Here we compare 7 crystals of space group I4/mmm. For each, the table gives the maximum atomic spin moment and lattice parameter a. These were calculated with PBE+D3(BJ), using VASP.

| crystal | max. spin moment of an atom (μB) | a (Å) |
|---|---|---|
| TiN | 0.12 | 2.90 |
| Ce2TeO2 | 0.91 | 4.00 |
| Sr2CoBr2O2 | 2.08 | 4.04 |
| Sr2FeBr2O2 | 3.17 | 4.06 |
| Sr3Fe2Cl2O5 | 3.25 | 3.91 |
| Sr3Fe2Br2O5 | 3.27 | 3.92 |
| Sr3Fe2I2O5 | 3.30 | 3.95 |

There is no clear tendency linking the maximum atomic spin moment to the lattice parameter a here.

Calculations of this kind do not show whether all of these crystals can be made. Some of them exist only on paper.